Each row of the table is one of 12 films that contain zirconium. The columns hold ionisation energy, minimum direct gap and surface energy, and these were computed in GPAW 26.7.0 with r2SCAN.

```
crystal	crystal structure	film	ionisation energy (eV)	minimum direct gap (eV)	surface energy (J/m²)
ZrO2(100)	P4_2/mnm	9.7 Å	7.9	4.5	1.30
ZrSeO(100)	P4/nmm	7.3 Å	5.4	1.5	1.01
ZrHfS4(100)	I-4m2	7.6 Å	6.0	1.5	0.45
ZrCoSb(110)	half-Heusler	8.6 Å	4.1	0.3	1.86
ZrSiSe(100)	P4/nmm	7.2 Å	4.8	0.3	1.56
SrZrO2(11-20)	R3m	5.5 Å	2.7	0.2	0.51
SrZrO3(100)	Pnma	8.7 Å	6.1	4.1	1.33
ZrSe2(100)	Pca2_1	6.7 Å	4.5	1.2	0.78
ZrSO(100)	P4/nmm	3.6 Å	6.7	2.6	0.43
ZrHfO4(110)	I4_1/a	3.6 Å	6.4	4.3	1.07
ZrS2(100)	Pca2_1	6.4 Å	4.6	1.6	1.00
ZrTiO4(001)	P2_1	15.3 Å	4.1	2.9	2.59
```

Of all the crystals here, ZrTiO4(001) has the highest surface energy, with 2.59 J/m². The lowest surface energy is found for ZrSO(100), with 0.43 J/m². We find no clear trend connecting surface energy and ionisation energy for these crystals. For the surface energy, a mean of 0.63 J/m² holds for the 3 crystals that contain sulfur, and a mean of 1.33 J/m² for the others.